The following 6 crystals that contain barium were calculated with AM05 in Elk 10.4.9, and the table gives their band gaps. The input structures were relaxed with r2SCAN prior to this work. Mean atomic masses follow from the formula of each crystal and are not results of the calculations.

| crystal | mean atomic mass (u) | band gap (eV) |
|---|---|---|
| BaAsF (Cmcm) | 77.08 | 0.000 |
| Ba2SeS (P4/mmm) | 96.42 | 2.086 |
| Ba2ZrTiSe6 (Fm-3m) | 88.76 | 0.000 |
| Ba2ZrTiO6 (Fm-3m) | 50.97 | 2.337 |
| BaPtSi3 (I4mm) | 83.33 | 0.000 |
| BaTiSO2 (P4/mmm) | 49.85 | 0.574 |

Sorting the crystals by band gap gives no systematic ordering of the mean atomic mass.